## Surface energy and mean nearest-neighbour distance of films that contain tungsten

This section reports calculated surface energy and mean nearest-neighbour distance for 13 films that contain tungsten. All values come from PET-OMAD-S calculations carried out in UPET 0.3.1.

| crystal | crystal structure | film | surface energy (J/m²) | mean nearest-neighbour distance (Å) |
|---|---|---|---|---|
| WO2(100) | rutile | 7.5 Å | 1.7 | 1.9355 |
| NbWO4(100) | I-4m2 | 6.0 Å | 1.4 | 1.9400 |
| RuWO4(010) | Cmmm | 6.8 Å | 1.2 | 1.9431 |
| WMoN2(100) | Pmm2 | 12.8 Å | 2.0 | 2.1238 |
| WP2(100) | C2/m | 14.8 Å | 1.7 | 2.3931 |
| WMo2Si6(001) | C222 | 19.7 Å | 1.8 | 2.5174 |
| WMoSi2Ge2(110) | P4mm | 4.6 Å | 1.9 | 2.5260 |
| WMoSi4(010) | Cmmm | 15.6 Å | 2.4 | 2.5602 |
| W6Mo(100) | C2/m | 9.0 Å | 3.7 | 2.5968 |
| W2Mo(10-10) | CdI2 type | 15.4 Å | 3.6 | 2.6389 |
| NbWMo(010) | Fmm2 | 9.0 Å | 2.9 | 2.6890 |
| NbW(100) | Cmmm | 11.3 Å | 3.3 | 2.7026 |
| TaW(010) | Cmmm | 18.5 Å | 3.0 | 2.7443 |

- As a rule, though not without exceptions, the crystals with a higher surface energy are also those with a larger mean nearest-neighbour distance.
- W6Mo(100) and TaW(010) illustrate an exception: the surface energy of W6Mo(100) (3.7 J/m²) is higher than that of TaW(010) (3.0 J/m²), but the mean nearest-neighbour distance of W6Mo(100) (2.5968 Å) is smaller than that of TaW(010) (2.7443 Å).
- Another exception is found in WO2(100) and RuWO4(010). Although WO2(100) has the higher surface energy, at 1.7 J/m² compared with 1.2 J/m², its mean nearest-neighbour distance is smaller, being 1.9355 Å against 1.9431 Å for RuWO4(010).
- In terms of mean nearest-neighbour distance, TaW(010) (2.7443 Å) and WO2(100) (1.9355 Å) mark the two ends of the range.